The elastic constant C12, estimated Vickers hardness and linear thermal expansion coefficient at 300 K of 9 crystals of space group P-4m2 fill the table below. None of these numbers is measured. UPET computes them all with PET-OMAD-S.

| crystal | C12 (GPa) | estimated Vickers hardness (GPa) | linear thermal expansion at 300 K (×10⁻⁶/K) |
|---|---|---|---|
| GaIn3N4 | 65 | 8.7 | 4.35 |
| Si7C | 51 | 8.9 | 1.91 |
| Al3InP4 | 36 | 5.7 | 3.22 |
| GaIn3P4 | 32 | 5.0 | 4.94 |
| Si2GeSn | 28 | 5.5 | 3.74 |
| Ga4AsP3 | 28 | 6.5 | 5.38 |
| Ge3Sn | 25 | 4.3 | 6.39 |
| GaInAs2 | 24 | 4.4 | 5.28 |
| GaIn3As4 | 23 | 3.9 | 7.55 |

- Between Si7C, at 1.91 ×10⁻⁶/K, and GaIn3As4, at 7.55 ×10⁻⁶/K, lie the linear thermal expansion coefficients at 300 K of all the other crystals.
- Where the elastic constant C12 is higher, the linear thermal expansion coefficient at 300 K tends to be smaller.
- Compare GaIn3N4 with Al3InP4. The elastic constant C12 is higher for GaIn3N4, 65 GPa against 36 GPa, and still the linear thermal expansion coefficient at 300 K of GaIn3N4 is larger: 4.35 ×10⁻⁶/K against 3.22 ×10⁻⁶/K.
- Swapping one element for its heavier neighbour in the same group raises the linear thermal expansion coefficient at 300 K each time: GaIn3N4 4.35 ×10⁻⁶/K, GaIn3P4 4.94 ×10⁻⁶/K, GaIn3As4 7.55 ×10⁻⁶/K.
- The 3 crystals that contain arsenic have a mean linear thermal expansion coefficient at 300 K of 6.07 ×10⁻⁶/K, while the others average 4.09 ×10⁻⁶/K.